### Calculated band gaps of crystals that contain boron

For 11 crystals that contain boron, the band gaps were calculated with BLYP using SIESTA. The results are given in the table. The calculations used crystal structures that had been relaxed with r2SCAN. The column of mean atomic masses follows from the formulas and requires no calculation of the crystals.

```
crystal                mean atomic mass (u)  band gap (eV)
Sc3Al3Ga5BN12 (P31m)                     31          2.498
Sc3Al3Ga3In2BN12 (P3)                    35          1.908
V6BC3 (Amm2)                             35          0.000
Sc3Al3Ga2In3BN12 (P3)                    37          1.469
Sc3Al3GaIn4BN12 (P3)                     38          1.516
B2SbN (R3m)                              39          0.000
Sc3Al3In5BN12 (P31m)                     40          1.197
B2SbAs (R3m)                             55          1.022
Nb6BC3 (Amm2)                            60          0.000
Mo6BC3 (Amm2)                            62          0.000
La3Ru8B6 (Fmmm)                          76          0.000
```

A mean band gap of 1.718 eV is found for the 5 crystals that contain scandium, and one of 0.170 eV for the rest. With some exceptions, the crystals with a larger band gap are those with a lower mean atomic mass. One deviation concerns Sc3Al3In5BN12 and V6BC3: with 1.197 eV against 0.000 eV, Sc3Al3In5BN12 has the larger band gap, yet its mean atomic mass, 40 u, is higher than the 35 u of V6BC3.